## Computed mean nearest-neighbour distance, density, formation energy and maximum zone-centre phonon frequency without LO shift: crystals that contain magnesium

In this example we computed the mean nearest-neighbour distance, density, formation energy and maximum zone-centre phonon frequency without LO shift of 10 crystals that contain magnesium. Every calculation used optB88-vdW and was run in SIESTA.

| crystal | structure | mean nearest-neighbour distance (Å) | density (g/cm³) | formation energy (eV/atom) | max. phonon at Γ, no LO shift (cm⁻¹) |
|---|---|---|---|---|---|
| MgCdO2 | Pmmn | 2.171 | 6.032 | −2.2644 | 507.26 |
| Mg3Se2S | I-4m2 | 2.545 | 2.820 | −1.4918 | 359.92 |
| MgCu | CsCl type | 2.718 | 4.716 | −0.1252 | 243.59 |
| MgCuPdSn | F-43m | 2.801 | 7.679 | −0.3601 | 250.26 |
| LiMgPtSn | F-43m | 2.824 | 8.258 | −0.6689 | 336.00 |
| LiMgSb | P4/nmm | 2.849 | 3.832 | −0.5543 | 362.41 |
| MgAgPdSn | F-43m | 2.886 | 8.015 | −0.3849 | 213.87 |
| LiMgAuSn | F-43m | 2.909 | 7.599 | −0.3988 | 327.68 |
| LiMgAgSn | F-43m | 2.926 | 5.550 | −0.2545 | 308.02 |
| Mg2Sn | antifluorite | 2.947 | 3.524 | −0.2251 | 224.43 |

Of all the crystals, MgCdO2 had the highest maximum zone-centre phonon frequency without LO shift (507.26 cm⁻¹), while MgAgPdSn had the lowest (213.87 cm⁻¹). The formation energy and the maximum zone-centre phonon frequency without LO shift tended to move in opposite directions. Crystals whose formation energy was higher mostly had a maximum zone-centre phonon frequency without LO shift that was lower. The trend did not hold for every pair. MgCu had the higher formation energy (−0.1252 eV/atom against −0.3849 eV/atom), yet its maximum zone-centre phonon frequency without LO shift (243.59 cm⁻¹) was higher than that of MgAgPdSn (213.87 cm⁻¹). We should add that not every crystal in this list is known to be makeable. Calculations like ours do not show this, and some of the crystals exist only on paper.